Calculations with LDA, run in Elk, provide the effective electron mass and band gap of the 8 crystals of three elements listed below. The crystal structures used in these calculations had previously been relaxed with PBEsol. The band gaps from LDA generally fall short of those found by measurement.

| crystal | electron mass (mₑ) | band gap (eV) |
|---|---|---|
| TiNiSi (half-Heusler) | 0.86 | 0.793 |
| CdPbTe2 (P3m1) | 0.30 | 0.618 |
| Ca3SeS2 (P-6m2) | 0.57 | 1.689 |
| HfPtSi (half-Heusler) | 1.06 | 1.341 |
| Ca3SbN (Pm-3m) | 0.13 | 0.317 |
| BaSr3S4 (Pm-3m) | 0.41 | 2.057 |
| LiSbTe2 (R-3m) | 0.14 | 0.650 |
| Al2AsP (R3m) | 0.32 | 1.274 |

The extremes of the band gap in this set are BaSr3S4, at 2.057 eV, and Ca3SbN, at 0.317 eV, the former being the largest and the latter the smallest. A larger band gap is usually accompanied by a larger effective electron mass in this table. Not every pair follows the trend. BaSr3S4, whose band gap is larger than that of TiNiSi (2.057 eV versus 0.793 eV), has an effective electron mass of 0.41 mₑ, which is smaller than the 0.86 mₑ found for TiNiSi.